The table below lists the calculated distance to the site's neighbours, maximum atomic spin moment and maximum gap near the Fermi level of 10 point defects in crystals that contain zinc. All values were obtained with PBEsol in VASP.

| crystal | crystal structure | defect | mean distance to neighbours (Å) | max. spin moment of an atom (μB) | max. gap near the Fermi level (eV) |
|---|---|---|---|---|---|
| Li2ZnGeO4 | Pc | 6.25% N | 1.976 | 0.5 | 2.0 |
| MgZnO2 | Cm | 11.1% Cu | 1.982 | 0.6 | 1.0 |
| Mg3Zn2O5 | C2/m | Au-doped, cell of 30 atoms | 2.294 | 0.5 | 0.8 |
| ScZnGaO4 | R3m | P-doped, cell of 28 atoms | 2.455 | 0.3 | 0.7 |
| Mg2ZnO3 | P-6m2 | Au-doped, cell of 48 atoms | 2.282 | 0.4 | 0.6 |
| MgZn2O3 | P6_3mc | Ni-doped, cell of 36 atoms | 1.958 | 1.5 | 0.6 |
| Mg2Zn3O5 | Imm2 | Ni-doped, cell of 30 atoms | 1.966 | 1.5 | 0.6 |
| MgZn3O4 | P3m1 | Cu-doped, cell of 32 atoms | 1.981 | 0.6 | 0.5 |
| MgZnCdO3 | Cm | 25% Ag | 2.182 | 0.3 | 0.4 |
| MgZn4CdO6 | Pmm2 | Mn-doped, cell of 24 atoms | 2.004 | 4.2 | 0.3 |

Broadly speaking, distance to the site's neighbours and maximum atomic spin moment move in opposite directions in this table. One departure from the rule concerns Mn-doped MgZn4CdO6 and Li2ZnGeO4 with 6.25% N. Although Mn-doped MgZn4CdO6 has the larger distance to the site's neighbours (2.004 Å, compared with 1.976 Å), its maximum atomic spin moment of 4.2 μB is larger than the 0.5 μB of Li2ZnGeO4 with 6.25% N. One more counterexample is found in Au-doped Mg3Zn2O5 and MgZnCdO3 with 25% Ag. Even though Au-doped Mg3Zn2O5 has the larger distance to the site's neighbours of the two (2.294 Å versus 2.182 Å), the maximum atomic spin moment of Au-doped Mg3Zn2O5 is larger, at 0.5 μB compared with 0.3 μB. The largest distance to the site's neighbours in the table belongs to P-doped ScZnGaO4 (2.455 Å), the smallest to Ni-doped MgZn2O3 (1.958 Å).